For 8 point defects in crystals that contain titanium I computed the density of states near the Fermi level and maximum atomic spin moment with PBEsol in VASP 6.6.1. The table gives the results.

<table>
<tr><th>crystal</th><th>crystal structure</th><th>defect</th><th>DOS within 0.4 eV of the Fermi level (states/eV per atom)</th><th>max. spin moment of an atom (μB)</th></tr>
<tr><td>Ti2Al3Co</td><td>P4mm</td><td>8.33% Zn</td><td>0.8</td><td>0.35</td></tr>
<tr><td>Ti2NbAlCo8</td><td>Pmm2</td><td>Nb-on-Ti antisite (next to 12 Co, 2 Nb and 2 Ti), cell of 24 atoms</td><td>1.4</td><td>0.24</td></tr>
<tr><td>TiTaCo8Cu2</td><td>R3m</td><td>4.17% Au</td><td>1.2</td><td>1.00</td></tr>
<tr><td>ZrTi3Cr2N6</td><td>P2/m</td><td>8.33% C</td><td>0.4</td><td>1.98</td></tr>
<tr><td>TiVO4</td><td>P-42_1m</td><td>H interstitial, cell of 25 atoms</td><td>0.4</td><td>1.16</td></tr>
<tr><td>Ti3CrN4</td><td>Pm-3m</td><td>Bi-doped, cell of 32 atoms</td><td>0.4</td><td>2.15</td></tr>
<tr><td>TiAu2</td><td>I4/mmm</td><td>11.1% Ta</td><td>0.7</td><td>0.31</td></tr>
<tr><td>ZrTiN2</td><td>P4/mmm</td><td>Mn-doped, cell of 32 atoms</td><td>0.4</td><td>3.83</td></tr>
</table>

As a tendency, the crystals whose density of states near the Fermi level is higher have a smaller maximum atomic spin moment. An exception to this tendency: TiTaCo8Cu2 with 4.17% Au has a density of states near the Fermi level of 1.2 states/eV per atom, above the 0.7 states/eV per atom of TiAu2 with 11.1% Ta, but its maximum atomic spin moment (1.00 μB) is larger than that of TiAu2 with 11.1% Ta (0.31 μB). Taking the 3 crystals that contain cobalt separately, I get a mean density of states near the Fermi level of 1.1 states/eV per atom. The other crystals average 0.5 states/eV per atom.